Calculated formation energies of crystals of space group Pmmm

The entries in the table are the formation energies of 11 crystals of space group Pmmm, computed with PBEsol in VASP. No calculation enters the mean atomic mass. It follows from the formula of each crystal.

```
crystal     mean atomic mass (u)  formation energy (eV/atom)
Zr3HfO8                       48                       -3.55
ZrSiGeSnO8                    37                       -2.29
YScIn2N4                      52                       -0.87
TaNb3P4                       73                       -0.64
Al8Co3Ru5                     56                       -0.63
ZrTi7Si8                      41                       -0.61
Al3CuPtIr                     89                       -0.41
MnMoB4                        32                       -0.31
Ge4Se3S                       70                       -0.24
Al2CuAg                       56                       -0.09
YTiC4                         31                        0.03
```

No clear trend links the mean atomic mass to the formation energy among the entries listed. The mean formation energy is -2.15 eV/atom for the 3 crystals that contain zirconium and -0.40 eV/atom for all other crystals in the table.